The following table contains calculated minimum direct gap and effective hole mass for 11 crystals of space group Pm. The calculations used r2SCAN+rVV10 as implemented in VASP. The structures used here had been relaxed previously with a separate method, r2SCAN+D3(BJ). The mean atomic mass is not a result of the calculations. It follows from the chemical formula.

| crystal | mean atomic mass (u) | minimum direct gap (eV) | hole mass (mₑ) |
|---|---|---|---|
| W2SeS3 | 90.47 | 1.7 | 0.689 |
| WMoTeS3 | 83.93 | 1.7 | 0.888 |
| W2Mo2Se7S | 95.37 | 1.4 | 0.861 |
| ZrSeS2 | 58.58 | 1.2 | 0.608 |
| Bi5Sb3Se12 | 117.89 | 1.2 | 1.411 |
| ZrHf3Se3S5 | 85.33 | 1.1 | 0.316 |
| Ga3In5Se5S3 | 79.64 | 1.1 | 0.301 |
| Hf2Se3S | 104.33 | 1.1 | 0.290 |
| Sc2BiSbTe6 | 118.63 | 1.0 | 0.591 |
| In4Se3S | 91.03 | 0.9 | 0.243 |
| GaIn3Te4 | 115.57 | 0.6 | 0.177 |

The largest and smallest values of the effective hole mass are those of Bi5Sb3Se12 (1.411 mₑ) and GaIn3Te4 (0.177 mₑ). The table shows a tendency for the effective hole mass to rise with the minimum direct gap.

W2SeS3 departs from this tendency: its minimum direct gap is larger than that of Bi5Sb3Se12 (1.7 eV against 1.2 eV), yet its effective hole mass is smaller (0.689 mₑ against 1.411 mₑ). The mean effective hole mass is 0.240 mₑ for the 3 crystals that contain indium and 0.707 mₑ for the rest.